The table below gives the degree of spin polarisation near the Fermi level, density of states near the Fermi level and maximum atomic spin moment of 11 crystals of four elements, calculated with PBEsol in Quantum ESPRESSO. The calculations used crystal structures that had previously been relaxed with LDA.

| crystal | structure | degree of spin polarisation (%) | DOS within 0.2 eV of the Fermi level (states/eV per atom) | max. spin moment of an atom (μB) |
|---|---|---|---|---|
| TiMnPb2O6 | P4/mmm | 94.7 | 0.1 | 2.358 |
| La2TiMnO6 | Fm-3m | 94.5 | 0.3 | 1.129 |
| MnFeNi4Pt2 | Pmmm | 18.6 | 0.8 | 3.258 |
| FeNi4PdPt2 | Pmmm | 44.9 | 1.1 | 2.886 |
| TiMn2AuO4 | Pmmm | 64.0 | 0.2 | 3.904 |
| MnCoAgSn | F-43m | 38.7 | 0.8 | 3.467 |
| TiCrCN | P4/mmm | 46.1 | 0.6 | 1.605 |
| TiFeCoRe | P4mm | 26.4 | 1.3 | 1.620 |
| Fe2CoNiB4 | Pm | 60.8 | 0.5 | 0.570 |
| TiFeIrRe | P4mm | 25.6 | 0.7 | 1.581 |
| CoNiC2O6 | R-3 | 99.0 | 0.4 | 2.521 |

Of the crystals in the table, TiFeCoRe has the highest density of states near the Fermi level, at 1.3 states/eV per atom, and TiMnPb2O6 has the lowest density of states near the Fermi level, at 0.1 states/eV per atom. The density of states near the Fermi level and the degree of spin polarisation near the Fermi level tend to move in opposite directions: crystals with a higher density of states near the Fermi level mostly show a lower degree of spin polarisation near the Fermi level.

This does not hold for FeNi4PdPt2 and TiFeIrRe. The density of states near the Fermi level of FeNi4PdPt2 is higher, at 1.1 states/eV per atom against 0.7 states/eV per atom, but its degree of spin polarisation near the Fermi level is higher, at 44.9 % against 25.6 %. The mean density of states near the Fermi level is 0.2 states/eV per atom for the 4 crystals that contain oxygen, against 0.8 states/eV per atom for the rest.